## Debye temperature, Poisson's ratio and estimated Vickers hardness of crystals that contain tin

Below are Debye temperature, Poisson's ratio and estimated Vickers hardness for 13 crystals that contain tin. The values come from PBEsol calculations run in VASP 6.6.1.

```
crystal	structure	elastic Debye temperature (K)	Poisson's ratio	estimated Vickers hardness (GPa)
Si3Sn	Fmm2	368.56	0.280	5
Si9Sn	I-4	523.07	0.233	8
Si5Sn	I-4m2	463.65	0.244	8
Si5SnN8	F-43m	976.75	0.225	28
Si3Sn	R-3m	404.39	0.254	7
Si4GeSn	I-4m2	428.89	0.233	8
Ge2SnN4	P2_1/m	443.67	0.344	8
Si3Ge5Sn2	I-4m2	345.29	0.237	7
SiSn	Pmma	299.07	0.267	5
Si5Sn	P2_1/m	469.78	0.237	8
SiSn	R-3m	236.54	0.330	3
GeSn	Pmma	237.86	0.279	4
Si5SnN8	R-3m	1039.61	0.193	32
```

Mostly, the estimated Vickers hardness is lower in crystals whose Poisson's ratio is higher. Against the trend, Ge2SnN4 has a higher Poisson's ratio than SiSn (Pmma), 0.344 against 0.267, and an estimated Vickers hardness that is higher, 8 GPa against 5 GPa. The Poisson's ratio ranges from 0.193 for Si5SnN8 (R-3m) to 0.344 for Ge2SnN4.